**Computed outward shift of the neighbours and maximum shift of a host atom for a set of phosphorus vacancies**

Calculated values of outward shift of the neighbours and maximum shift of a host atom are reported here for 10 phosphorus vacancies. They were obtained with GPAW 26.7.0 at the PBE level.

\begin{tabular}{lrrrr}
\hline
crystal & crystal structure & defect & mean outward shift of neighbours (Å) & max. shift of a host atom (Å) \\
\hline
MnPS3 & – & P vacancy, sheet, cell of 29 atoms & -0.36 & 1.068 \\
LiP5 & Pna2\_1 & P vacancy (site 1 of 5), cell of 23 atoms & 0.38 & 0.686 \\
BeGeAsP & Pm & P vacancy (next to 3 Be and 1 Ge), cell of 31 atoms & 0.26 & 0.514 \\
LiHgP & R3m & P vacancy, +3\% biaxial strain in the (111) plane, cell of 23 atoms & 0.02 & 0.490 \\
In2AsP & R3m & P vacancy (site 2 of 2), cell of 31 atoms & -0.12 & 0.377 \\
K4ZnP2 & R-3m & P vacancy, cell of 27 atoms & -0.36 & 0.358 \\
GeP & – & P vacancy (site 3 of 3), sheet, cell of 35 atoms & -0.15 & 0.301 \\
CaAgP & P-62m & P vacancy (next to 6 Ag and 3 Ca), cell of 26 atoms & -0.07 & 0.096 \\
TaNbP2 & Imm2 & P vacancy (next to 4 Nb and 2 Ta), cell of 35 atoms & 0.01 & 0.053 \\
NbP & I4\_1md & P vacancy, cell of 35 atoms & 0.01 & 0.051 \\
\hline
\end{tabular}

The data do not reveal any clear connection between the outward shift of the neighbours and the maximum shift of a host atom. The maximum shift of a host atom ranges from 0.051 Å for the P vacancy in NbP to 1.068 Å for the P vacancy in MnPS3.